We calculated the formation energy and mean nearest-neighbour distance of 13 crystals that contain niobium with r2SCAN in VASP 6.6.1. The table reports the results.

| crystal | structure | formation energy (eV/atom) | mean nearest-neighbour distance (Å) |
|---|---|---|---|
| NbV3O10 | Pm | -2.5318 | 1.73 |
| Ta3NbC2 | C2/m | -0.6992 | 2.19 |
| TaNb2N3 | P-3m1 | -1.1018 | 2.19 |
| Hf2Ti2NbC4N | Imm2 | -1.2185 | 2.20 |
| Zr3NbW2N6 | Cm | -1.1026 | 2.21 |
| TaNb3N4 | Pm-3m | -0.9993 | 2.22 |
| Cs2TaNbO6 | Fm-3m | -2.5842 | 2.23 |
| Ti3Nb3Al2C4 | P3m1 | -0.8127 | 2.26 |
| Ta3NbS10 | Pmm2 | -0.7542 | 2.35 |
| ZrTa2NbSi8 | Amm2 | -0.3760 | 2.52 |
| TaNbAs4 | P2/c | -0.5810 | 2.60 |
| HfTi2NbSi4 | Pmmm | -0.4503 | 2.62 |
| Ti2NbAl9 | C2/m | -0.4537 | 2.69 |

On the whole, the crystals with the larger mean nearest-neighbour distance are also those with the higher formation energy. Cs2TaNbO6 and Ta3NbC2 form an exception. The mean nearest-neighbour distance of Cs2TaNbO6 (2.23 Å) is larger than that of Ta3NbC2 (2.19 Å). Even so, the formation energy of Cs2TaNbO6 (-2.5842 eV/atom) is lower than that of Ta3NbC2 (-0.6992 eV/atom). At 2.69 Å, the mean nearest-neighbour distance of Ti2NbAl9 is the largest in the table. At the other end stands NbV3O10, with 1.73 Å.